For each of 9 films that contain oxygen, the workflow calculated the ionisation energy, electron affinity and minimum direct gap with PBE, using SIESTA. The results are collected in the following table. Before these calculations, the crystal structures had been relaxed with a different method, LDA.

| crystal | crystal structure | film | ionisation energy (eV) | electron affinity (eV) | minimum direct gap (eV) |
|---|---|---|---|---|---|
| Ti3S2O4(001) | – | 9 Å, S at the surface | 5.96 | 5.44 | 0.565 |
| CdO(10-10) | wurtzite | 15.5 Å | 5.44 | 5.22 | 0.223 |
| CdSnO3(0001) | R-3 | 19.7 Å | 6.14 | 4.63 | 1.540 |
| CaMoO4(001) | I4_1/a | 13.8 Å | 7.10 | 3.85 | 3.248 |
| HfWO4(001) | P2_1/c | 5.1 Å | 4.33 | 3.31 | 1.069 |
| BaSrCuO3(010) | Imm2 | 8.0 Å | 2.92 | 2.22 | 0.723 |
| ZrHfO4(010) | Pmmn | 5.3 Å | 4.34 | 1.86 | 2.488 |
| ZrO2(010) | P2_1/c | 10.4 Å | 3.29 | 0.94 | 2.351 |
| LaYO3(11-20) | P-3m1 | 3.8 Å | 4.09 | 0.83 | 3.360 |

The largest minimum direct gap in this set belongs to LaYO3(11-20) (3.360 eV), and the smallest minimum direct gap belongs to CdO(10-10) (0.223 eV). Across the table, crystals with a larger electron affinity mostly have a smaller minimum direct gap, although the link is not strict. The comparison between CdSnO3(0001) and BaSrCuO3(010) departs from this pattern, since CdSnO3(0001) has the larger electron affinity, 4.63 eV against 2.22 eV, while its minimum direct gap is larger, 1.540 eV against 0.723 eV. The tendency is broken by CaMoO4(001) and ZrO2(010) as well, since CaMoO4(001) has the larger electron affinity (3.85 eV against 0.94 eV) while its minimum direct gap, 3.248 eV, is larger than the 2.351 eV of ZrO2(010).